## A comparison of degree of spin polarisation near the Fermi level, net spin moment per atom and density of states near the Fermi level across crystals that contain oxygen

For this report I calculated the degree of spin polarisation near the Fermi level, net spin moment per atom and density of states near the Fermi level of 15 crystals that contain oxygen, using PBEsol in Quantum ESPRESSO, and the results are gathered in the table below. The crystal structures had already been relaxed with PBE before these calculations were done.

```
crystal           structure  degree of spin polarisation (%)  net moment per atom (μB)  DOS within 0.2 eV of the Fermi level (states/eV per atom)
LaTaVO6                P312                              100                      0.11                                                        0.7
KScRu2O6               Amm2                               15                      0.15                                                        0.7
NbVO4                  Cmmm                               85                      0.31                                                        0.6
LaIrPb2O6               R-3                               24                      0.15                                                        0.5
VO2                  rutile                               91                      0.33                                                        0.5
CdCu2O3               I-4m2                               37                      0.31                                                        0.5
VO2                P4_2/mnm                               92                      0.33                                                        0.5
BaSrRu2O6            P4/mmm                                4                      0.37                                                        0.5
Sr2RuO4              I4/mmm                                7                      0.03                                                        0.5
YScTi2O6               P3m1                               84                      0.19                                                        0.4
LaFeO3     cubic perovskite                               50                      0.65                                                        0.4
Ba2LaIrO6               R-3                               92                      0.20                                                        0.4
TaRuPb2O6             Fm-3m                               74                      0.10                                                        0.3
NbVO4                 P-4m2                               87                      0.33                                                        0.3
Ca2TiCrO6            P4/mmm                              100                      0.20                                                        0.3
```

Knowing the density of states near the Fermi level of a crystal in this table does not say much about its net spin moment per atom. The net spin moment per atom is largest for LaFeO3, at 0.65 μB, and smallest for Sr2RuO4, at 0.03 μB.